# Crystals of space group C2/m: density and volume per atom

This table contains 10 crystals of space group C2/m. Their density and volume per atom were computed with PBEsol in VASP. The mean atomic mass follows from the composition and is therefore not a calculated result.

| crystal | mean atomic mass (u) | density (g/cm³) | volume per atom (Å³) |
|---|---|---|---|
| Ag | 107.9 | 10.501 | 17.06 |
| Cu | 63.5 | 9.289 | 11.36 |
| NbSb2 | 112.1 | 8.403 | 22.16 |
| SrY2Bi2 | 136.7 | 6.524 | 34.79 |
| In2Ge2O7 | 44.3 | 5.650 | 13.01 |
| Ti2GeN4 | 32.1 | 5.003 | 10.64 |
| GaP | 50.3 | 4.898 | 17.07 |
| Al | 27.0 | 2.766 | 16.20 |
| Mg | 24.3 | 1.779 | 22.68 |
| K | 39.1 | 0.883 | 73.49 |

Crystals with a higher mean atomic mass tend to have a higher density as well. The tendency is not followed by SrY2Bi2 and Ag. Although the mean atomic mass of SrY2Bi2 is higher (136.7 u against 107.9 u), its density is lower than that of Ag (6.524 g/cm³ against 10.501 g/cm³). Because density is determined by mean atomic mass and volume per atom, the heavier atoms of SrY2Bi2 are outweighed by its larger volume per atom: 34.79 Å³, compared with 17.06 Å³ for Ag. SrY2Bi2 is therefore less dense than Ag. With 10.501 g/cm³, the density of Ag is the highest in the table. That of K, 0.883 g/cm³, is the lowest.